# Table of density and volume per atom for crystals that contain arsenic

UPET 0.3.1 was used with PET-OMAD-S+D3(BJ) to calculate density and volume per atom. The calculations cover 9 crystals that contain arsenic. The table below gives the results. The mean atomic mass is fixed by the composition. The calculations play no part in it.

```
crystal            density (g/cm³)  mean atomic mass (u)  volume per atom (Å³)
AlB2As3 (P-3m1)               4.83                  45.6                  15.7
Ga4As2PN (I-42m)              5.42                  59.2                  18.2
AlB3Sb3As (R3m)               5.53                  62.5                  18.8
Al3AsP2 (P3m1)                2.91                  36.3                  20.7
AlGaAsP (R3m)                 4.02                  50.7                  20.9
Al4GaAs5 (Cm)                 4.13                  55.2                  22.2
Ga2InAs2P (Imm2)              5.27                  72.5                  22.9
Al2InSbAs2 (Imm2)             4.75                  73.4                  25.7
SbAsTe2Se (R3m)               6.78                 106.2                  26.0
```

The highest density in the table is that of SbAsTe2Se, 6.78 g/cm³. The lowest is that of Al3AsP2, 2.91 g/cm³. As a rule, the mean atomic mass is higher in crystals whose density is higher. Ga4As2PN and Al2InSbAs2 are an example of an exception. Although the density of Ga4As2PN is higher, at 5.42 g/cm³ against 4.75 g/cm³, its mean atomic mass is lower, at 59.2 u against 73.4 u. The volume per atom of Al2InSbAs2 is 25.7 Å³. For Ga4As2PN it is 18.2 Å³. This difference makes Al2InSbAs2 the less dense crystal, even though its atoms are heavier.